### Data on crystals of space group P4/mmm: volume per atom, Fermi velocity and density of states near the Fermi level

For 8 crystals of space group P4/mmm, the volume per atom, Fermi velocity and density of states near the Fermi level were calculated with LDA using VASP 6.6.1, and the results are given below. The mean atomic mass is not a calculated result but follows from the formula.

| crystal | volume per atom (Å³) | mean atomic mass (u) | mean Fermi velocity (×10⁵ m/s) | DOS within 0.2 eV of the Fermi level (states/eV per atom) |
|---|---|---|---|---|
| CaCuO2 | 11.09 | 34 | 6.735 | 0.172 |
| Cu3Pt | 11.96 | 96 | 8.298 | 0.320 |
| HgPd | 16.65 | 154 | 9.918 | 0.251 |
| CoNiP2 | 10.85 | 45 | 3.954 | 0.636 |
| TaGa | 15.71 | 125 | 6.453 | 0.431 |
| ZrTa2Fe | 16.40 | 127 | 3.311 | 0.970 |
| CoCu3 | 10.73 | 62 | 3.612 | 0.780 |
| WO2F | 14.21 | 59 | 6.584 | 0.304 |

Of all entries, ZrTa2Fe has the highest density of states near the Fermi level (0.970 states/eV per atom) and CaCuO2 the lowest (0.172 states/eV per atom). Where the density of states near the Fermi level is higher, the Fermi velocity is mostly lower. Compare Cu3Pt and CaCuO2: the density of states near the Fermi level is 0.320 states/eV per atom for Cu3Pt and 0.172 states/eV per atom for CaCuO2, while the Fermi velocity is 8.298 ×10⁵ m/s and 6.735 ×10⁵ m/s. So the crystal with the higher density of states near the Fermi level here has the higher Fermi velocity.